Using SevenNet with SevenNet-l3i5, we calculated the elastic constant C44, Young's modulus and elastic constant C33 of 7 crystals of space group R-3m. The table summarizes the values.

```
crystal    C44 (GPa)  Young's modulus (GPa)  C33 (GPa)
YAgO2           10.0                     79      260.0
FePd            39.6                    104      198.1
ZrGe5N8        109.5                    285      318.8
ScAgO2           9.9                     90      310.8
LaAgO2           9.8                     66      203.1
CoNiW2Si2       57.8                     87      272.4
Zr2V2C3N       164.0                    348      301.8
```

The highest Young's modulus in the table belongs to Zr2V2C3N (348 GPa), and the lowest belongs to LaAgO2 (66 GPa). The elastic constant C44 and the Young's modulus mostly move in the same direction. A crystal with a higher elastic constant C44 usually also has a higher Young's modulus. One exception: YAgO2 has a higher elastic constant C44 than ScAgO2 (10.0 GPa against 9.9 GPa), while the Young's modulus of YAgO2 is lower (79 GPa against 90 GPa). Taking the 3 crystals that contain oxygen as one group, their mean Young's modulus is 78 GPa. The remaining crystals have a mean of 206 GPa.